Phosphorus-doped crystals that contain nitrogen compared by density of states near the Fermi level and substitution energy

The rows hold 16 phosphorus-doped crystals that contain nitrogen. Their density of states near the Fermi level and substitution energy are calculated values, obtained with PBEsol in Quantum ESPRESSO.

```
crystal   crystal structure                     defect  DOS within 0.4 eV of the Fermi level (states/eV per atom)  substitution energy (eV)
ScTaN2             P6_3/mmc  P-doped, cell of 32 atoms                                                        0.1                     3.995
Zr4C3N                 R-3m  P-doped, cell of 32 atoms                                                        0.2                     0.390
Hf2CN                  R-3m  P-doped, cell of 28 atoms                                                        0.2                     1.432
HfN               rock salt  P-doped, cell of 32 atoms                                                        0.3                     3.694
Zr2HfCN2              P-3m1  P-doped, cell of 24 atoms                                                        0.3                     1.184
HfTaN2                P-6m2  P-doped, cell of 36 atoms                                                        0.3                     3.883
TiMo3CN3               P3m1  P-doped, cell of 32 atoms                                                        0.4                     0.973
Hf4CrN5                I4/m  P-doped, cell of 30 atoms                                                        0.4                     2.954
TaNb2CN2               I4mm  P-doped, cell of 30 atoms                                                        0.4                     2.736
WMo3N4                P-6m2  P-doped, cell of 32 atoms                                                        0.4                     2.176
MoN                P6_3/mmc  P-doped, cell of 32 atoms                                                        0.4                     2.008
ZrTi4N5                I4/m  P-doped, cell of 30 atoms                                                        0.4                     3.695
VMoN2                 P-3m1  P-doped, cell of 36 atoms                                                        0.5                     2.949
Hf8N5                 P-4m2  P-doped, cell of 26 atoms                                                        0.5                     3.195
Zr2N               P4_2/mnm  P-doped, cell of 24 atoms                                                        0.5                     2.068
Ti2N               I4_1/amd  P-doped, cell of 30 atoms                                                        0.5                     3.800
```

- The substitution energy ranges from 0.390 eV for P-doped Zr4C3N to 3.995 eV for P-doped ScTaN2.
- Here the density of states near the Fermi level of a crystal does not help to predict its substitution energy.
- The crystals that contain carbon, 5 of them, have a mean substitution energy of 1.343 eV. For those that do not, it is 3.129 eV.

Neutral defects only. Each energy assumes atoms are exchanged with the pure elements.